Collected below are 9 crystals that contain nitrogen and their formation energy, band gap and mean nearest-neighbour distance, each value the result of a PBEsol calculation in VASP. Calculations of this kind cannot tell whether all of these crystals can actually be made, and some of them exist only on paper.

```json
[
  {"crystal": "Ga3InAs2N2", "structure": "Fmm2", "formation energy (eV/atom)": -0.09, "band gap (eV)": 0.000, "mean nearest-neighbour distance (Å)": 2.1442},
  {"crystal": "In3P2N", "structure": "Imm2", "formation energy (eV/atom)": -0.07, "band gap (eV)": 0.000, "mean nearest-neighbour distance (Å)": 2.2976},
  {"crystal": "ZrSi3GeSnN8", "structure": "R3m", "formation energy (eV/atom)": -0.71, "band gap (eV)": 0.995, "mean nearest-neighbour distance (Å)": 1.9097},
  {"crystal": "ScAl2GaIn2N6", "structure": "Cm", "formation energy (eV/atom)": -0.85, "band gap (eV)": 1.601, "mean nearest-neighbour distance (Å)": 1.9672},
  {"crystal": "YAlGa2N4", "structure": "P3m1", "formation energy (eV/atom)": -0.93, "band gap (eV)": 1.885, "mean nearest-neighbour distance (Å)": 1.9615},
  {"crystal": "Sc3Ga4InN8", "structure": "P1", "formation energy (eV/atom)": -0.91, "band gap (eV)": 2.133, "mean nearest-neighbour distance (Å)": 1.9880},
  {"crystal": "TiVN2", "structure": "P4/mmm", "formation energy (eV/atom)": -1.57, "band gap (eV)": 0.000, "mean nearest-neighbour distance (Å)": 2.0697},
  {"crystal": "ZrTa5N6", "structure": "C2/m", "formation energy (eV/atom)": -1.22, "band gap (eV)": 0.000, "mean nearest-neighbour distance (Å)": 2.1805},
  {"crystal": "AlBN2", "structure": "Pmn2_1", "formation energy (eV/atom)": -1.16, "band gap (eV)": 4.004, "mean nearest-neighbour distance (Å)": 1.6360}
]
```

- By and large, the larger the band gap, the smaller the mean nearest-neighbour distance.
- Sc3Ga4InN8 and ZrSi3GeSnN8 go against this tendency. Sc3Ga4InN8 has the larger band gap (2.133 eV against 0.995 eV), yet its mean nearest-neighbour distance is larger than that of ZrSi3GeSnN8: 1.9880 Å compared with 1.9097 Å.
- The 3 crystals that contain aluminium have a mean band gap of 2.497 eV, the others one of 0.521 eV.